## Results for crystals of space group R-3m that contain oxygen: density, maximum atomic spin moment and volume per atom

This table lists the density, maximum atomic spin moment and volume per atom of 11 crystals of space group R-3m that contain oxygen. All values were calculated with PBEsol in VASP.

```json
[
  {"crystal": "Li4Fe3NiO8", "density (g/cm³)": 4.91, "max. spin moment of an atom (μB)": 1.2, "volume per atom (Å³)": 8.1},
  {"crystal": "MgCrO2", "density (g/cm³)": 4.98, "max. spin moment of an atom (μB)": 2.1, "volume per atom (Å³)": 9.0},
  {"crystal": "Fe7O8", "density (g/cm³)": 5.90, "max. spin moment of an atom (μB)": 3.6, "volume per atom (Å³)": 9.7},
  {"crystal": "ScAl3Cu2O8", "density (g/cm³)": 4.53, "max. spin moment of an atom (μB)": 0.6, "volume per atom (Å³)": 10.0},
  {"crystal": "MgMn4O8", "density (g/cm³)": 4.61, "max. spin moment of an atom (μB)": 2.4, "volume per atom (Å³)": 10.3},
  {"crystal": "Sc3AlCu2O8", "density (g/cm³)": 4.43, "max. spin moment of an atom (μB)": 0.6, "volume per atom (Å³)": 11.2},
  {"crystal": "Na2TaMn3O8", "density (g/cm³)": 5.21, "max. spin moment of an atom (μB)": 3.7, "volume per atom (Å³)": 11.8},
  {"crystal": "NaMn4O8", "density (g/cm³)": 3.90, "max. spin moment of an atom (μB)": 2.6, "volume per atom (Å³)": 12.2},
  {"crystal": "Sr3Mn2O8", "density (g/cm³)": 4.74, "max. spin moment of an atom (μB)": 1.6, "volume per atom (Å³)": 13.5},
  {"crystal": "KGdO2", "density (g/cm³)": 5.81, "max. spin moment of an atom (μB)": 6.8, "volume per atom (Å³)": 16.3},
  {"crystal": "GdZnPO", "density (g/cm³)": 6.82, "max. spin moment of an atom (μB)": 6.8, "volume per atom (Å³)": 16.4}
]
```

In most cases a larger maximum atomic spin moment goes with a higher density. NaMn4O8 and Li4Fe3NiO8 break the pattern. NaMn4O8 has the larger maximum atomic spin moment, at 2.6 μB against 1.2 μB. Its density, 3.90 g/cm³, is lower than the 4.91 g/cm³ of Li4Fe3NiO8.